Computed volume per atom, density and elastic constant C13 of elemental crystals

Below are calculated volume per atom, density and elastic constant C13 for 7 elemental crystals. The calculations used Tersoff and ran in LAMMPS.

```
crystal        volume per atom (Å³)  density (g/cm³)  C13 (GPa)
Si (I4/mmm)                    21.3            2.191      56.51
Si (R-3)                       18.2            2.563      50.23
C (R-3)                         5.6            3.564      97.90
Ge (I4/mmm)                    24.2            4.992      23.06
Ge (P6_3/mmc)                  22.6            5.330      31.26
Ge (P4_32_12)                  21.8            5.537      16.67
Ge (R-3)                       20.9            5.764      36.87
```

At the top for elastic constant C13 stands C, with 97.90 GPa. At the bottom stands Ge (P4_32_12), with 16.67 GPa. Sort the crystals by volume per atom, and the elastic constant C13 mostly falls as you go. Not every crystal fits. Si (I4/mmm) has a larger volume per atom than Si (R-3), 21.3 Å³ against 18.2 Å³. Yet its elastic constant C13 is higher, 56.51 GPa against 50.23 GPa. On average, the elastic constant C13 is 26.96 GPa for the 4 crystals that contain germanium, and 68.21 GPa for the others.